## Effective hole mass and band gap of crystals that contain selenium

The table below lists the effective hole mass and band gap of 9 crystals that contain selenium, as calculated with PBE in GPAW with local orbitals. Structural relaxation was carried out earlier with r2SCAN, and the relaxed structures served as input for these calculations. Unlike the other columns, the mean atomic mass comes from the formula of each crystal rather than from the calculations.

| crystal | structure | hole mass (mₑ) | band gap (eV) | mean atomic mass (u) |
|---|---|---|---|---|
| Cd3Pb3SeS5 | P3m1 | 1.29 | 0.578 | 99.8 |
| CuSbSe2 | Pnma | 0.98 | 0.505 | 85.8 |
| ZnCd4Se2S3 | Imm2 | 0.28 | 0.760 | 76.9 |
| Zn3Cd3SeS5 | P3m1 | 0.32 | 1.223 | 64.4 |
| Mg3Zn2Cd5Se4S6 | P1 | 0.67 | 1.296 | 63.7 |
| Mg2ZnCd2Se2S3 | Cm | 0.70 | 1.527 | 59.3 |
| Mg3Cd3SeS5 | P3m1 | 0.51 | 1.609 | 54.1 |
| Mg7Zn2CdSe4S6 | P1 | 0.76 | 2.117 | 46.1 |
| Mg4ZnSe2S3 | Imm2 | 0.79 | 2.451 | 41.7 |

In this table, effective hole mass and mean atomic mass show no clear relation to each other. The largest effective hole mass in this set belongs to Cd3Pb3SeS5 (1.29 mₑ), and the smallest effective hole mass belongs to ZnCd4Se2S3 (0.28 mₑ).